## Computed Fermi velocity and volume per atom of selected crystals of space group P6_3/mmc

The table below lists the Fermi velocity and volume per atom of 6 crystals of space group P6_3/mmc, calculated with r2SCAN+rVV10 in VASP.

```
crystal	mean Fermi velocity (×10⁵ m/s)	volume per atom (Å³)
Ir	5.852	14.25
AgB	6.310	12.74
Co	4.031	10.60
PtB	6.259	11.21
MgB	11.206	13.11
Ag	14.173	17.05
```

The Fermi velocity is highest for Ag and lowest for Co, with values of 14.173 ×10⁵ m/s and 4.031 ×10⁵ m/s. Taken as a whole, the table shows a tendency for the volume per atom to be larger in crystals whose Fermi velocity is higher. For AgB (Fermi velocity 6.310 ×10⁵ m/s, volume per atom 12.74 Å³) and Ir (Fermi velocity 5.852 ×10⁵ m/s, volume per atom 14.25 Å³), the tendency fails: the higher Fermi velocity belongs to AgB, yet its volume per atom is smaller.